# Values of density, bulk modulus and volume per atom in crystals that contain silver

Below are 11 crystals that contain silver with their density, bulk modulus and volume per atom, each calculated with LDA using SIESTA.

```
crystal	density (g/cm³)	bulk modulus (GPa)	volume per atom (Å³)
K2InAgCl6 (Fm-3m)	3.320	39.22	25.7
NaGa2AgSe4 (I-4)	4.921	51.58	24.7
MgAgP (P-62m)	5.381	97.08	16.8
AlCdAgHgTe4 (I-4)	6.330	52.42	31.4
SrAgO2 (P4/mmm)	6.677	119.60	14.1
AlAgHg2Te4 (I-42m)	6.888	53.81	31.5
LiTaNbAgO6 (R3)	7.250	152.23	11.1
InAgO2 (R-3m)	7.367	135.99	14.4
Nb3Ag (Fm-3m)	9.392	192.12	17.1
Ag3Sb (Pmm2)	10.144	109.06	18.2
AgPb (P4/mmm)	11.909	84.11	22.0
```

AlAgHg2Te4 shows the largest volume per atom in the table, at 31.5 Å³, while LiTaNbAgO6 shows the smallest volume per atom, at 11.1 Å³. The table shows a tendency for the volume per atom to be smaller when the bulk modulus is higher.

One exception involves Nb3Ag and SrAgO2. The bulk modulus of Nb3Ag (192.12 GPa) exceeds that of SrAgO2 (119.60 GPa), while its volume per atom (17.1 Å³) is larger than that of SrAgO2 (14.1 Å³). Likewise, AlAgHg2Te4 has a higher bulk modulus than K2InAgCl6 (53.81 GPa against 39.22 GPa) and still a larger volume per atom (31.5 Å³ against 25.7 Å³). Averaged over the 3 crystals that contain oxygen, the volume per atom is 13.2 Å³. The remaining crystals average 23.4 Å³.